Crystals of space group Imma: lattice parameter a and effective electron mass

I calculated the lattice parameter a and effective electron mass of 12 crystals of space group Imma with PBE, using the unnamed code, and put the results in the table below. I didn't compute the mean atomic mass. It is simply worked out from the formula.

```
crystal     a (Å)  mean atomic mass (u)  electron mass (mₑ)
CrAlCdS4   7.2776                    46               0.406
ZnCdSiS4   7.2360                    48               0.163
ZnSnO2     5.5342                    54               0.312
GeSnO2     5.2738                    56               0.363
ZrPtS4     7.3220                    69               0.417
YAlO3      5.2498                    33               0.814
BaCaCl2F2  5.9060                    48               0.455
CsNbWO6    7.3742                    56               0.746
SiO2       5.2866                    20               0.613
In2SiGeO7  6.7495                    40               0.217
MgGa2O4    5.8940                    33               0.249
TiZnNiO4   5.9618                    34               1.024
```

Of all the entries, TiZnNiO4 comes out with the largest effective electron mass (1.024 mₑ), while the smallest effective electron mass belongs to ZnCdSiS4 (0.163 mₑ). I can't see any clear relation between the effective electron mass and the mean atomic mass in this table.